**Table of outward shift of the neighbours and maximum shift of a host atom for point defects in crystals that contain lithium**

Below you'll find 11 point defects in crystals that contain lithium with their outward shift of the neighbours and maximum shift of a host atom. These are calculated values. The method was MACE-MPA-0, run in MACE.

```
crystal	crystal structure	defect	mean outward shift of neighbours (Å)	max. shift of a host atom (Å)
Li3Sb	Fm-3m	Sb vacancy, cell of 63 atoms	-0.007	0.206
Li2NbMn3O8	C2/m	Li vacancy, cell of 27 atoms	0.057	0.346
LiYO2	P2_1/c	Li-on-Y antisite, cell of 32 atoms	0.126	0.364
LiTaO3	R3c	Li-on-Ta antisite, cell of 40 atoms	0.183	0.367
Li2Mg2BiAs	Pmm2	Mg vacancy (3-fold site), cell of 35 atoms	0.106	0.192
Li2MnN2	P-3m1	Mn vacancy, cell of 44 atoms	0.171	0.390
Li3Au	Fm-3m	Au vacancy, cell of 31 atoms	-0.046	0.211
RbLi6BiO6	R-3m	O vacancy, cell of 27 atoms	0.248	0.398
LiAlNi4Se8	F-43m	Se vacancy (next to 1 Al and 3 Ni), cell of 27 atoms	0.577	1.776
LiCu3	I4/mmm	Li vacancy, cell of 31 atoms	-0.040	0.046
LiCrSi2O6	C2/c	Si vacancy, cell of 39 atoms	0.192	1.850
```

- The largest outward shift of the neighbours belongs to the Se vacancy in LiAlNi4Se8, with 0.577 Å. The smallest belongs to the Au vacancy in Li3Au, with -0.046 Å.
- Crystals with a larger maximum shift of a host atom mostly have a larger outward shift of the neighbours as well. It is a tendency, not a strict rule.
- Against this, the Au vacancy in Li3Au has a larger maximum shift of a host atom than the Mg vacancy in Li2Mg2BiAs (0.211 Å against 0.192 Å). Its outward shift of the neighbours, -0.046 Å, is smaller than that of the Mg vacancy in Li2Mg2BiAs, 0.106 Å.